For 9 films that contain magnesium, PBEsol calculations in VASP yield the band gap and mean nearest-neighbour distance shown in the table.

| crystal | crystal structure | film | band gap (eV) | mean nearest-neighbour distance (Å) |
|---|---|---|---|---|
| Mg3Sn(111) | Cu3Au type | 5.1 Å | 0.0 | 3.098 |
| Sr3CaMg2P3Br3(110) | – | 9 Å, Mg at the surface | 0.0 | 2.924 |
| MgAl2Si2(11-20) | P-3m1 | 4.1 Å | 0.3 | 2.532 |
| MgZnHg3Te5(100) | Imm2 | 6.8 Å | 1.0 | 2.722 |
| Na2Mg2SbAs(110) | Pmma | 4.5 Å | 1.0 | 2.704 |
| MgNb2O5(001) | Cmcm | 4.9 Å | 1.3 | 1.882 |
| MgSnPbSe3(11-20) | P3m1 | 4.1 Å | 1.9 | 2.674 |
| MgZn2CdS4(010) | Cm | 3.9 Å | 3.0 | 2.287 |
| MgF2(001) | Pa-3 | 4.9 Å | 5.8 | 1.921 |

In general, where the band gap is larger, the mean nearest-neighbour distance is smaller. MgZn2CdS4(010) and MgNb2O5(001) go the other way. MgZn2CdS4(010) has the larger band gap, 3.0 eV against 1.3 eV, and still its mean nearest-neighbour distance is larger, 2.287 Å against 1.882 Å. Mg3Sn(111) tops the table in mean nearest-neighbour distance with 3.098 Å. MgNb2O5(001) sits at the bottom with 1.882 Å.